### Computed values for crystals of space group C2: formation energies

For 13 crystals of space group C2, formation energies were computed at the PBEsol level with VASP, as listed below. The mean atomic mass is listed for reference. It was not computed. It is fixed by the formula.

| crystal | formation energy (eV/atom) | mean atomic mass (u) |
|---|---|---|
| Ta3NbN4 | -1.34 | 86 |
| MgV2ZnF10 | -2.83 | 27 |
| AlIn4Sb2As3 | -0.16 | 95 |
| InAu4Sb | -0.02 | 171 |
| CuAg5As2S8 | -0.10 | 63 |
| HfTiN2 | -1.94 | 64 |
| In5Sn | 0.01 | 115 |
| Nb6SiC2O3 | -0.99 | 55 |
| Cu3Au2Sn | -0.03 | 117 |
| V2AlGaSe8 | -0.45 | 69 |
| LaYAg2W4O16 | -2.31 | 60 |
| RuMo | 0.07 | 99 |
| CdAu3P6 | -0.07 | 89 |

Start with the extremes. RuMo has the highest formation energy in the table, at 0.07 eV/atom. MgV2ZnF10 has the lowest, at -2.83 eV/atom. The mean atomic mass and the formation energy tend to rise together in this table. A crystal with a higher mean atomic mass will most often have a higher formation energy. A few may break the pattern. Not every pair follows the trend. For Ta3NbN4 the mean atomic mass is 86 u and the formation energy is -1.34 eV/atom. For CuAg5As2S8 they are 63 u and -0.10 eV/atom. So Ta3NbN4 has the higher mean atomic mass, but its formation energy is lower. Now group the crystals. Take the 3 that contain gold. Their formation energy averages -0.04 eV/atom. For the rest, the average is -1.00 eV/atom.